The table below lists the ionisation energy and minimum direct gap of 14 films with (110) faces that contain oxygen, all calculated with PBEsol in GPAW.

| crystal | crystal structure | film | ionisation energy (eV) | minimum direct gap (eV) |
|---|---|---|---|---|
| TaBO4(110) | I4_1/amd | 4.4 Å | 7.9 | 3.01 |
| Zn2SO(110) | P4/mmm | 7.1 Å | 5.2 | 1.55 |
| Al2O3(110) | C2/m | 8.5 Å | 6.5 | 3.44 |
| LuNbO4(110) | I4_1/amd | 10.1 Å | 7.4 | 3.71 |
| Ta2O5(110) | Cmmm | 7.4 Å | 6.7 | 3.43 |
| Mg3ZnO4(110) | P4/mmm | 8.5 Å | 4.9 | 2.83 |
| Mg3Zn2O5(110) | – | 7 Å, Zn at the surface | 5.7 | 1.03 |
| MgZn2O3(110) | – | 9 Å, Mg at the surface | 4.3 | 0.84 |
| LuPO4(110) | I4_1/amd | 9.6 Å | 7.6 | 4.72 |
| ZrO2(110) | I4_1/amd | 5.7 Å | 6.7 | 3.89 |
| TaNO(110) | C2/m | 3.7 Å | 6.4 | 2.40 |
| NaAgO(110) | half-Heusler | 5.9 Å | 3.8 | 0.40 |
| Ba2CaMoO6(110) | Fm-3m | 11.8 Å | 5.0 | 2.19 |
| CdO(110) | zinc blende | 10.7 Å | 5.8 | 0.42 |

Crystals with a larger minimum direct gap mostly had a higher ionisation energy as well. One case ran the other way: Mg3ZnO4(110), with the larger minimum direct gap (2.83 eV against 0.42 eV for CdO(110)), had an ionisation energy of 4.9 eV, lower than the 5.8 eV of CdO(110). For the 4 crystals that contain zinc, the mean ionisation energy came to 5.0 eV. For the remaining crystals it came to 6.4 eV.